**The mean nearest-neighbour distance and band gap of crystals of space group Cm**

The table below lists the mean nearest-neighbour distance and band gap of 21 crystals of space group Cm, calculated with LDA in VASP 6.6.1. The mean atomic mass is listed for reference. It was not computed. It is fixed by the formula.

```
crystal	mean nearest-neighbour distance (Å)	band gap (eV)	mean atomic mass (u)
Cs2Pb2Br3Cl3	2.98	1.51	103
ZnCd2Hg3Te6	2.71	0.00	138
Pt5Mo	2.71	0.00	179
AlIn5Sb5As	2.69	0.00	107
Ge2Sb2Se5	2.67	0.00	87
Hg4TeSe3	2.65	0.00	146
Cd4TeSe3	2.63	0.26	102
Ru5Mo	2.62	0.00	100
Ge2Sb2SeS4	2.58	0.00	66
Cd6TeSe2S3	2.54	0.23	88
AlInSbP	2.48	0.80	74
Al4Ni8Bi3Sb	2.45	0.00	83
ZnSn2SeS2	2.43	0.18	74
Mo2SeS3	2.40	0.69	61
Li2MgSiSe3S	2.28	2.41	42
Si6GeC	2.14	0.00	32
Fe5Co3B4	2.07	0.00	42
Ga2Cd3GeO8	1.96	0.53	48
MgZn3O4	1.95	1.35	36
CdCu5O6	1.92	0.00	44
Ti2RuWO8	1.87	0.00	42
```

The mean atomic mass and the mean nearest-neighbour distance tend to rise together in this table. A crystal with a higher mean atomic mass will most often have a larger mean nearest-neighbour distance. A few may break the pattern. Not every pair follows the trend. For CdCu5O6 the mean atomic mass is 44 u and the mean nearest-neighbour distance is 1.92 Å. For Si6GeC they are 32 u and 2.14 Å. So CdCu5O6 has the higher mean atomic mass, but its mean nearest-neighbour distance is smaller. Which crystal has the largest mean nearest-neighbour distance? It is Cs2Pb2Br3Cl3, at 2.98 Å. The smallest belongs to Ti2RuWO8, at 1.87 Å.